We calculated the estimated Vickers hardness, effective electron mass and Debye temperature of 7 crystals that contain antimony. The method was PBEsol, and the program was ABINIT.

| crystal | structure | estimated Vickers hardness (GPa) | electron mass (mₑ) | elastic Debye temperature (K) |
|---|---|---|---|---|
| GaBSbP | P3m1 | 9.8 | 0.32 | 441 |
| InBSbP | R3m | 7.2 | 0.32 | 353 |
| AlGa2SbP2 | I-4m2 | 6.2 | 0.10 | 363 |
| Al2GaSbP2 | Cm | 6.1 | 0.34 | 385 |
| Al4SbAs3 | I-42m | 5.5 | 0.18 | 350 |
| AlSb | zinc blende | 4.4 | 0.31 | 282 |
| Al3InSb3As | R3m | 4.3 | 0.14 | 271 |

In this table, Debye temperature and estimated Vickers hardness mostly rise together. A few crystals may depart from this. Compare Al2GaSbP2 with InBSbP. The Debye temperature is 385 K for Al2GaSbP2 and 353 K for InBSbP. The estimated Vickers hardness, however, is 6.1 GPa for Al2GaSbP2 and 7.2 GPa for InBSbP, so that of Al2GaSbP2 is lower.

Calculations of this kind do not show whether all of these crystals can be made. Some of them exist only on paper.